**Calculated shear modulus, volume per atom and Debye temperature of crystals that contain mercury**

The table below lists the shear modulus, volume per atom and Debye temperature of 13 crystals that contain mercury, all calculated with PET-MAD-S 1.6 in UPET 0.3.1.

| crystal | structure | shear modulus (GPa) | volume per atom (Å³) | elastic Debye temperature (K) |
|---|---|---|---|---|
| Zn4HgS5 | I-4m2 | 27.96 | 20.76 | 288 |
| MgHg4S5 | I-4m2 | 13.54 | 25.41 | 166 |
| AlGaHgSe4 | I-4 | 21.16 | 26.19 | 217 |
| Hg4SeS3 | Pmm2 | 12.59 | 27.01 | 145 |
| Na2HgSiTeSe3 | Cm | 10.69 | 27.98 | 165 |
| Hg4TeS3 | Cm | 12.59 | 28.31 | 143 |
| Cd2HgTeS2 | P3m1 | 14.90 | 28.66 | 173 |
| Hg2Sn2Te3Se | C2/m | 16.00 | 29.22 | 155 |
| ZnCd2HgTe2Se2 | Pm | 15.88 | 30.41 | 172 |
| Mg2Hg3Te4Se | Imm2 | 12.42 | 33.60 | 148 |
| Cd2Hg3Te4Se | C2 | 12.48 | 34.11 | 139 |
| Cd4HgTe5 | P3m1 | 13.43 | 35.30 | 152 |
| HgSnBi2 | R3m | 8.64 | 38.54 | 104 |

Sorting the crystals by Debye temperature reveals a general tendency for the shear modulus to be higher where the Debye temperature is higher. Comparing Na2HgSiTeSe3 with Hg4SeS3 shows a departure from the tendency: Na2HgSiTeSe3 has the higher Debye temperature (165 K versus 145 K) but the lower shear modulus (10.69 GPa versus 12.59 GPa). The same kind of departure appears for MgHg4S5 and Hg2Sn2Te3Se. The Debye temperature is higher for MgHg4S5 than for Hg2Sn2Te3Se (166 K and 155 K), and yet the shear modulus of MgHg4S5 is lower (13.54 GPa, compared with 16.00 GPa).